**Calculated density, formation energy and mean nearest-neighbour distance for crystals of space group Amm2 that contain germanium**

Below are 10 crystals of space group Amm2 that contain germanium with their density, formation energy and mean nearest-neighbour distance, all computed at the PBE level using CP2K.

```
crystal       density (g/cm³)  formation energy (eV/atom)  mean nearest-neighbour distance (Å)
ZrMoSi2Ge2                6.7                       -0.24                                 2.75
Ca2CuGe                   3.5                       -0.37                                 2.74
ZrMoSi3Ge                 6.1                       -0.33                                 2.72
Ta2Si3Ge                  9.5                       -0.34                                 2.71
Mo2Si3Ge                  6.9                       -0.40                                 2.62
ZrSiGe2                   5.2                       -0.08                                 2.54
Ge7Sn                     5.1                        0.04                                 2.52
Nb3CoPd2Ge3               9.1                       -0.38                                 2.52
ZrZn2Cu4GeS8              4.2                       -0.67                                 2.33
Si2Ge3C3                  4.3                        0.71                                 1.90
```

In this table, mean nearest-neighbour distance and density show no clear relation. Of all entries, ZrMoSi2Ge2 has the largest mean nearest-neighbour distance, at 2.75 Å, and Si2Ge3C3 the smallest, at 1.90 Å.